## Log entry: minimum direct gap, surface energy, electron affinity and ionisation energy of films that contain arsenic

The table holds 13 films that contain arsenic with their minimum direct gap, surface energy, electron affinity and ionisation energy, all calculated with PBE using Quantum ESPRESSO.

| crystal | crystal structure | film | minimum direct gap (eV) | surface energy (J/m²) | electron affinity (eV) | ionisation energy (eV) |
|---|---|---|---|---|---|---|
| In2BAs3(11-20) | P3m1 | 6.1 Å | 0.468 | 0.12 | 4.25 | 4.5 |
| In3AsPN(11-20) | P3m1 | 8.1 Å | 0.620 | 0.33 | 4.49 | 5.1 |
| In4AsP2N(11-20) | R3m | 8.2 Å | 0.729 | 0.37 | 4.44 | 5.2 |
| Ga3In2As5(11-20) | R3m | 8.4 Å | 0.952 | 0.45 | 3.99 | 4.9 |
| LiCdAs(110) | half-Heusler | 4.5 Å | 0.982 | 0.43 | 3.31 | 4.3 |
| Al3Ga2Sb4As(11-20) | R3m | 8.7 Å | 1.102 | 0.49 | 4.02 | 4.8 |
| Al2Ga2SbAs3(11-20) | R3m | 8.3 Å | 1.134 | 0.53 | 4.00 | 5.0 |
| Al4AsP3(11-20) | R3m | 9.8 Å | 1.179 | 0.83 | 4.62 | 5.6 |
| Al2GaAs2P(010) | Cm | 10.0 Å | 1.251 | 0.72 | 4.41 | 5.3 |
| Ga3Sb2As(11-20) | P3m1 | 4.3 Å | 1.389 | 0.35 | 3.86 | 5.0 |
| Al5AsP4(11-20) | R3m | 7.9 Å | 1.525 | 0.84 | 4.33 | 5.7 |
| AlAs(110) | zinc blende | 4.1 Å | 2.115 | 0.57 | 3.68 | 5.6 |
| Al4GaAsP4(010) | Cm | 3.9 Å | 2.220 | 0.66 | 3.74 | 5.9 |

The surface energy of Al5AsP4(11-20), 0.84 J/m², is the highest surface energy here, while that of In2BAs3(11-20), 0.12 J/m², is the lowest surface energy. Where the minimum direct gap is larger, the surface energy is usually higher too. The rule is not strict. One exception is Ga3Sb2As(11-20): its minimum direct gap is larger than that of Al3Ga2Sb4As(11-20) (1.389 eV against 1.102 eV), yet its surface energy is lower (0.35 J/m² against 0.49 J/m²). The 7 crystals that contain aluminium have a mean surface energy of 0.66 J/m², the others one of 0.34 J/m².